Crystals that contain ruthenium: densities of states near the Fermi level

The densities of states near the Fermi level of 16 crystals that contain ruthenium were calculated with PBE+rVV10L. The program was VASP. The results are in the table. Before these calculations, the structures had been relaxed with PBEsol. The mean atomic mass needs no calculation of the crystal. The formula is enough.

| crystal | structure | mean atomic mass (u) | DOS within 0.2 eV of the Fermi level (states/eV per atom) |
|---|---|---|---|
| TiTa2Ru3 | P-3m1 | 119 | 1.11 |
| NbRu | CsCl type | 97 | 1.51 |
| NbRu | P4/mmm | 97 | 1.17 |
| SrRuSe3 | Imma | 85 | 0.87 |
| LaRu2P2 | I4/mmm | 81 | 0.49 |
| RuPbO3 | cubic perovskite | 71 | 0.53 |
| BaRuO3 | cubic perovskite | 57 | 0.54 |
| SrRuS3 | Imma | 57 | 0.77 |
| RuWO5 | Amm2 | 52 | 0.25 |
| La2ScRuO6 | P4/mmm | 52 | 0.29 |
| SrRuO3 | Imma | 47 | 0.41 |
| SrRuO3 | I4/mcm | 47 | 0.46 |
| SrRuO3 | cubic perovskite | 47 | 0.46 |
| Sr2ZrRuO6 | P4/mmm | 46 | 0.28 |
| Sr2TiRuO6 | P4/mmm | 42 | 0.34 |
| CaRuO3 | cubic perovskite | 38 | 0.41 |

As a rule, the mean atomic mass is higher in the crystals whose density of states near the Fermi level is higher. The rule is not strict. Compare CaRuO3 and RuWO5. The density of states near the Fermi level is higher for CaRuO3, 0.41 states/eV per atom against 0.25 states/eV per atom. Still, the mean atomic mass of CaRuO3 is lower, 38 u against 52 u. NbRu (CsCl type) has the highest density of states near the Fermi level in the table, 1.51 states/eV per atom. The lowest density of states near the Fermi level belongs to RuWO5, with 0.25 states/eV per atom. Consider CaRuO3 0.41 states/eV per atom, SrRuO3 (cubic perovskite) 0.46 states/eV per atom, BaRuO3 0.54 states/eV per atom. Only one element is replaced, by the next one down the group. The density of states near the Fermi level goes up every time. 10 crystals in the table contain oxygen. Their mean density of states near the Fermi level is 0.40 states/eV per atom. The other crystals have a mean density of states near the Fermi level of 0.99 states/eV per atom.